# Electron affinity and band gap of films with (11-20) faces

The table holds 13 films with (11-20) faces. It lists their electron affinity and band gap. VASP was used to compute these with HSE06. The geometry of each crystal was first relaxed with PBE.

```
crystal            crystal structure                     film  electron affinity (eV)  band gap (eV)
LaLuO3(11-20)                   P3m1                    5.6 Å                     1.3            3.5
YAlN2(11-20)                     R3m                    6.8 Å                     1.9            2.3
TiHgN2(11-20)                   P3m1                    3.4 Å                     2.4            2.7
AlN(11-20)                  wurtzite                   11.0 Å                     2.5            4.2
ZnTe(11-20)                 wurtzite                    4.4 Å                     2.7            3.5
SiGe3(11-20)                    P3m1         10.0 Å, H-capped                     3.2            1.8
InSb(11-20)                 wurtzite                    4.7 Å                     3.4            2.0
Ge2PbTe3(11-20)                    –  13 Å, Pb at the surface                     3.6            0.9
Sn3Te2Se(11-20)                P-3m1                    4.5 Å                     3.6            1.5
Al2PN(11-20)                    P3m1                    8.7 Å                     3.6            2.0
GaAlSb2(11-20)                   R3m                    8.8 Å                     3.8            1.3
Al4AsP3(11-20)                   R3m                    7.9 Å                     4.1            2.0
AlIn2SbAs2(11-20)               P3m1                    6.6 Å                     4.4            1.0
```

AlN(11-20) has the largest band gap in the table, at 4.2 eV. Ge2PbTe3(11-20) has the smallest, at 0.9 eV. The band gap mostly falls as the electron affinity grows. A few crystals may break this pattern. Compare Al4AsP3(11-20) with Ge2PbTe3(11-20). The electron affinity is larger for Al4AsP3(11-20), at 4.1 eV against 3.6 eV. The band gap of Al4AsP3(11-20), 2.0 eV, is nevertheless larger than that of Ge2PbTe3(11-20), 0.9 eV. Consider the 3 crystals that contain antimony. On average their band gap is 1.4 eV. The other crystals average 2.4 eV.